### On the longitudinal speed of sound, transverse speed of sound and formation energy of crystals that contain gallium

The table below lists the longitudinal speed of sound, transverse speed of sound and formation energy of 11 crystals that contain gallium, as calculated with SevenNet-0 in SevenNet 0.13.0.

```
crystal,structure,longitudinal speed of sound (km/s),transverse speed of sound (km/s),formation energy (eV/atom)
Zn2Al3GaO8,Cm,7.3,3.5,-2.30
Sc2Al3GaIn2O12,R3,7.2,3.9,-2.61
Ga2SiO5,Pnma,6.9,3.7,-2.22
Mg2AlGaIn2O8,Pm,6.6,3.3,-2.24
AlGaInN3,I4mm,6.5,3.4,-0.28
Al3GaIn2P5N,P31m,5.7,2.9,-0.41
Ti4Ga2Fe5Co,Amm2,5.5,2.6,-0.44
ScAlGaInS6,R3,5.5,2.6,-0.95
LiGa2AgO4,P3m1,4.8,2.1,-1.42
Ga2Cu2Se3S,I4/mmm,4.6,2.5,-0.21
GaIn3Sb4,Pm-3m,3.3,1.6,0.01
```

On the whole, where the longitudinal speed of sound was higher, the formation energy was lower. This tendency did not hold for AlGaInN3 and LiGa2AgO4. Although AlGaInN3 had the higher longitudinal speed of sound (6.5 km/s against 4.8 km/s), its formation energy of -0.28 eV/atom was higher than the -1.42 eV/atom of LiGa2AgO4.